Crystals that contain lithium: densities of states near the Fermi level

For 18 crystals that contain lithium, the densities of states near the Fermi level were calculated with SCAN, using GPAW. The results are collected in the table that follows. Relaxation of the crystal structures preceded these calculations and was carried out with PBEsol. The mean atomic mass in the table is not a result of the calculations. It follows directly from the chemical formula.

```
crystal	structure	mean atomic mass (u)	DOS within 0.2 eV of the Fermi level (states/eV per atom)
Li2InAu	F-43m	81.4	0.29
BaLi2Ga2	I4/mmm	58.1	0.35
LiGa3	Cu3Au type	54.0	0.31
Li2GaAu	F-43m	70.1	0.28
SrLi2Ga2	I4/mmm	48.2	0.29
Li2CuO2	Immm	21.9	0.61
LiIr	WC type	99.6	0.62
Li2Pt	P6_3/mmc	69.7	0.12
Li3In2	R-3m	50.1	0.20
Li6PtPb2	P-62m	72.3	0.22
NaLi2Ga2	I4/mmm	35.3	0.38
LiInAg2	Heusler	84.4	0.26
LiPt3	Cu3Au type	148.0	0.50
LiCoTe2	R-3m	80.3	0.22
LiZn	Fd-3m	36.2	0.29
Li3Ga2	R-3m	32.1	0.18
RbLi4La	P6/mmm	42.0	0.81
Li2Ga	Cmcm	27.9	0.23
```

Within this set, mean atomic mass and density of states near the Fermi level vary without an evident link. The spread in density of states near the Fermi level is bounded by Li2Pt, at 0.12 states/eV per atom, and RbLi4La, at 0.81 states/eV per atom.